**Crystals of four elements: formation energy, density and mean nearest-neighbour distance**

Calculations with PET-OMat-S in UPET give the formation energy, density and mean nearest-neighbour distance of the 12 crystals of four elements listed here.

| crystal | formation energy (eV/atom) | density (g/cm³) | mean nearest-neighbour distance (Å) |
|---|---|---|---|
| HfTiCuBi3 (Pmm2) | 0.0044 | 11.06 | 2.9335 |
| MnFe2Ni4Pt (Pmm2) | -0.1030 | 10.26 | 2.5175 |
| AlGaIn2P4 (I-4) | -0.3761 | 3.99 | 2.4338 |
| AlBBiAs (R3m) | 0.1943 | 5.90 | 2.2693 |
| Hf2NiRuSi2 (R-3m) | -0.3502 | 9.10 | 2.5186 |
| Li2FeCoAs2 (P-4m2) | -0.4809 | 5.31 | 2.4568 |
| CaMgTeSe (R3m) | -1.3941 | 4.24 | 2.9142 |
| Co2NiMo2Si4 (P3m1) | -0.1644 | 6.40 | 2.3461 |
| TiVCo2Si2 (Pmc2_1) | -0.7063 | 6.03 | 2.3569 |
| YSc2Al3N6 (Cm) | -1.4287 | 4.47 | 2.0969 |
| ZnGaCuS3 (Cm) | -0.6433 | 4.18 | 2.3038 |
| MnFe2Ni12Pt (R-3m) | -0.0815 | 9.71 | 2.5053 |

On the whole, the density and the formation energy rise together: where the density is higher, the formation energy is mostly higher too. One counterexample is MnFe2Ni4Pt, whose density of 10.26 g/cm³ is higher than that of AlBBiAs (5.90 g/cm³), although its formation energy, -0.1030 eV/atom, is lower than the 0.1943 eV/atom of AlBBiAs.